### Calculated values of refractive index, density and volume per atom for a set of crystals that contain bromine

Each row below is one of 11 crystals that contain bromine, with its refractive index, density and volume per atom as calculated by VASP 6.6.1 using PBE+D3(BJ).

```
crystal       structure  long-wavelength refractive index  density (g/cm³)  volume per atom (Å³)
SbBrO            P4/nmm                               2.7             6.08                19.828
BiSb3Br4O4         I4mm                               2.7             6.59                20.114
ZrHf2TiBr4N4       Fmm2                               2.5             5.92                20.392
Bi4Br3ClO4         I4mm                               2.6             7.97                20.410
BiSbBr2O2          Imma                               2.6             7.08                20.419
LiScBr4            Cmmm                               2.0             3.87                26.598
Au4Br3Cl           Imm2                               2.4             8.14                27.117
TiPbBr6              R3                               2.4             4.80                31.764
Mg4I7Br            P3m1                               2.1             4.51                32.722
ZnCdI2Br2          Pmm2                               2.1             4.79                34.142
BiBr3              C2/m                               2.2             5.23                35.594
```

The volume per atom mostly runs against the refractive index: when the refractive index is higher, the volume per atom is usually smaller. One exception is BiBr3. Its refractive index is higher than that of LiScBr4 (2.2 against 2.0), yet its volume per atom is larger (35.594 Å³ against 26.598 Å³).